### Crystals that contain oxygen: elastic constant C11, Debye temperature and band gap

We run VASP with r2SCAN on 16 crystals that contain oxygen and report their calculated elastic constant C11, Debye temperature and band gap in the table.

| crystal | C11 (GPa) | elastic Debye temperature (K) | band gap (eV) |
|---|---|---|---|
| Ga2O3 (R-3c) | 403 | 621.7 | 3.46 |
| WO3 (R-3c) | 154 | 426.3 | 1.35 |
| KLaHf2O6 (P4/mmm) | 350 | 504.3 | 4.06 |
| SiO2 (rutile) | 455 | 1212.4 | 6.48 |
| SrGe2PbO6 (Fm-3m) | 316 | 590.8 | 0.44 |
| K2O (antifluorite) | 67 | 296.3 | 2.24 |
| Sr3PbO (Pm-3m) | 93 | 278.9 | 0.00 |
| BaCaNb2O6 (Fm-3m) | 359 | 546.7 | 0.00 |
| KTaO2 (P6_3/mmc) | 351 | 501.4 | 1.51 |
| SrCdO2 (P4/mmm) | 186 | 413.5 | 0.54 |
| Ba2HfTiO6 (P4mm) | 325 | 522.2 | 2.91 |
| Rb2O (antifluorite) | 63 | 183.3 | 1.81 |
| MgO (wurtzite) | 210 | 598.9 | 4.23 |
| PbO (P4_2/mmc) | 102 | 156.2 | 0.00 |
| YBiO3 (P-3m1) | 217 | 300.0 | 2.53 |
| CuO (rock salt) | 238 | 385.9 | 0.00 |

The Debye temperature ranges from 156.2 K for PbO to 1212.4 K for SiO2. A higher Debye temperature tends to go with a higher elastic constant C11 in this set. One exception involves MgO and KTaO2. The Debye temperature of MgO is higher (598.9 K against 501.4 K), but its elastic constant C11 is lower (210 GPa against 351 GPa). The tendency also fails for WO3 and YBiO3. Here WO3 reaches 426.3 K in Debye temperature against 300.0 K for YBiO3, so its Debye temperature is higher, yet its elastic constant C11 is lower, with 154 GPa against 217 GPa. These results leave open whether all of the crystals can be made. Several exist only on paper.